Computed surface energy and work function for films with (10-10) faces that contain silver

For 9 films with (10-10) faces that contain silver, the table gives the surface energy and work function. The calculations used PBE as implemented in VASP 6.6.1.

```
crystal            crystal structure    film  surface energy (J/m²)  work function (eV)
InAgO2(10-10)                   R-3m   3.9 Å                  1.236               5.674
YAgPb(10-10)                   P-62m  13.1 Å                  1.018               3.138
Li2MgZnAg4(10-10)               R-3m   6.6 Å                  0.817               3.582
AgAu(10-10)                     R-3m   5.1 Å                  0.778               4.787
Ag(10-10)                   P6_3/mmc   5.1 Å                  0.747               4.503
GaAg2(10-10)                   P-62m   6.8 Å                  0.718               4.467
Ag2O(10-10)                CdI2 type  11.1 Å                  0.692               5.153
CaAg4Bi2(10-10)                 R-3m   7.0 Å                  0.569               3.902
Na2AgSn(10-10)              P6_3/mmc   8.4 Å                  0.527               3.186
```

InAgO2(10-10) has the largest work function, at 5.674 eV, and YAgPb(10-10) the smallest, at 3.138 eV. No clear relation between the work function and the surface energy is apparent in these data. The work function of YAgPb(10-10) (3.138 eV) is close to that of Na2AgSn(10-10) (3.186 eV). The surface energy, however, is 1.018 J/m² for YAgPb(10-10) and 0.527 J/m² for Na2AgSn(10-10).